For 11 crystals of three elements, the table gives the degree of spin polarisation near the Fermi level and net spin moment per atom. These values come from calculations with PW91, carried out in PySCF 2.15.1. Before these calculations, the structures had been relaxed with a different method, PBEsol. The column for mean atomic mass is determined by the formula alone, not by the calculations.

| crystal | degree of spin polarisation (%) | mean atomic mass (u) | net moment per atom (μB) |
|---|---|---|---|
| RuPbO3 (cubic perovskite) | 5 | 71.3 | 0.25 |
| Mn3W3B4 (Amm2) | 10 | 76.0 | 0.53 |
| DyNiSb (half-Heusler) | 94 | 114.3 | 1.69 |
| Fe2CoNi5 (P4/mmm) | 48 | 58.0 | 1.32 |
| VGe2Sn (P-4m2) | 88 | 78.7 | 0.24 |
| KErH2 (P-3m1) | 63 | 52.1 | 0.75 |
| Gd2AuBi4 (P-4m2) | 9 | 192.5 | 2.03 |
| NbCrPb (P-62m) | 21 | 117.4 | 0.71 |
| Gd2AuSb4 (P-4m2) | 3 | 142.6 | 2.03 |
| LaCrGe3 (P6_3/mmc) | 44 | 81.8 | 0.27 |
| NbCrN2 (P4/mmm) | 5 | 43.2 | 0.58 |

Knowing the degree of spin polarisation near the Fermi level of a crystal in this table tells us little about its net spin moment per atom.